# Crystals of space group I-42m: density, elastic constant C13 and elastic constant C12

Calculations with PET-OMat-S in UPET 0.3.1 supplied the density, elastic constant C13 and elastic constant C12 for the 13 crystals of space group I-42m listed here.

| crystal | density (g/cm³) | C13 (GPa) | C12 (GPa) |
|---|---|---|---|
| Zr2HfNbO8 | 7.110 | 48.18 | 108.11 |
| GaAgHg2Te4 | 6.598 | 29.44 | 29.91 |
| GaAgHg2Se4 | 6.574 | 38.72 | 39.35 |
| CdCu2PbTe4 | 6.231 | 36.41 | 35.19 |
| GaAgHg2S4 | 5.993 | 46.77 | 47.21 |
| Cu3SbTe4 | 5.979 | 43.45 | 43.12 |
| Ga2TlCuTe4 | 5.597 | 30.10 | 31.25 |
| Ga2CdSiAs4 | 4.940 | 43.53 | 42.72 |
| Li3BiO4 | 4.885 | 43.61 | 44.90 |
| Li2CdGeTe4 | 4.612 | 19.35 | 25.12 |
| MgGa2Se4 | 4.358 | 21.56 | 37.33 |
| Be3CoO4 | 3.819 | 133.91 | 125.32 |
| LiAg2PS4 | 3.662 | 38.54 | 32.36 |

The elastic constant C13 ranges from 19.35 GPa for Li2CdGeTe4 to 133.91 GPa for Be3CoO4. As a rule, though not without exceptions, the elastic constant C12 rises with the elastic constant C13. The tendency does not hold everywhere. For Ga2TlCuTe4, the elastic constant C13 is 30.10 GPa, above the 21.56 GPa of MgGa2Se4, but the elastic constant C12 of Ga2TlCuTe4, 31.25 GPa, is lower than that of MgGa2Se4, 37.33 GPa. The elastic constant C13 decreases without interruption in the series GaAgHg2S4 46.77 GPa, GaAgHg2Se4 38.72 GPa, GaAgHg2Te4 29.44 GPa, in which one element descends through its group.